Survey of effective electron mass, effective hole mass and band gap across crystals of two elements

Listed below are 14 crystals of two elements together with their effective electron mass, effective hole mass and band gap, each obtained from an LDA calculation in FLEUR MaX-R8.1. The geometries used here are not relaxed with the same method as the properties. They come from an earlier relaxation with PBEsol. With LDA, calculated band gaps tend to come out smaller than those measured.

| crystal | electron mass (mₑ) | hole mass (mₑ) | band gap (eV) |
|---|---|---|---|
| SiO2 (I4_1/amd) | 0.43 | 2.432 | 6.044 |
| CaF2 (fluorite) | 0.54 | 1.886 | 7.041 |
| LiCl (wurtzite) | 0.51 | 1.263 | 5.559 |
| KBr (rock salt) | 0.36 | 1.182 | 4.082 |
| HfO2 (I4_1/amd) | 0.57 | 1.052 | 4.283 |
| CaCl2 (fluorite) | 0.75 | 0.885 | 4.511 |
| CaO (rock salt) | 0.55 | 0.815 | 3.469 |
| BN (wurtzite) | 0.41 | 0.700 | 4.948 |
| Ca3P2 (P-3m1) | 0.60 | 0.415 | 0.841 |
| SrSe (rock salt) | 0.37 | 0.395 | 1.982 |
| CaSe (rock salt) | 0.37 | 0.371 | 1.828 |
| BP (wurtzite) | 0.34 | 0.370 | 0.870 |
| BAs (wurtzite) | 0.32 | 0.301 | 1.073 |
| Li3Sb (Fm-3m) | 0.37 | 0.277 | 0.743 |

The largest effective hole mass in the table belongs to SiO2 (2.432 mₑ). The smallest effective hole mass belongs to Li3Sb (0.277 mₑ). There is a general tendency for the band gap to be larger where the effective hole mass is larger, although the pattern is not strict.

An exception is KBr compared with BN: although the effective hole mass of KBr is larger (1.182 mₑ against 0.700 mₑ), its band gap is smaller (4.082 eV against 4.948 eV). The effective hole mass decreases steadily through the series BN 0.700 mₑ, BP 0.370 mₑ, BAs 0.301 mₑ, which differs only in one element taken from successive rows of the same group.